## Crystals that contain tin, volume per atom, density of states near the Fermi level and density

I calculated the volume per atom, density of states near the Fermi level and density of 11 crystals that contain tin with r2SCAN in VASP 6.6.1, and the table below lists the results.

```
crystal	volume per atom (Å³)	DOS within 0.2 eV of the Fermi level (states/eV per atom)	density (g/cm³)
PtSn (NiAs type)	20.23	0.345	12.9
InCu2Pd2SnBi2 (P3m1)	20.68	0.342	10.0
CuAu3Sn4 (P2/m)	21.94	0.320	10.7
HgSn2Te2Se (I4/mmm)	29.78	0.222	7.2
GeSnPb6 (P-42m)	38.51	0.219	7.7
GeSnPb4 (P3m1)	37.53	0.201	7.5
CdSn4Te3S2 (I4mm)	29.04	0.147	5.9
SiSnAs2 (I-42d)	24.34	0.086	5.1
Ge2SnPb (Pmn2_1)	30.28	0.078	6.5
Si4Ge4SnC (Cm)	19.81	0.071	4.5
GeSn (P-6m2)	28.77	0.025	5.5
```

There is a tendency for the density to be higher in crystals whose density of states near the Fermi level is higher, but it does not hold for every pair. InCu2Pd2SnBi2 does not fit this: its density of states near the Fermi level is higher than that of CuAu3Sn4 (0.342 states/eV per atom against 0.320 states/eV per atom), yet its density is lower (10.0 g/cm³ against 10.7 g/cm³). The 5 crystals that contain germanium have a mean density of states near the Fermi level of 0.119 states/eV per atom, the others one of 0.244 states/eV per atom. The highest density of states near the Fermi level here belongs to PtSn, at 0.345 states/eV per atom. At the other end is GeSn, with 0.025 states/eV per atom.

Keep in mind that calculations of this kind do not establish that the crystals can be made. Some exist only on paper.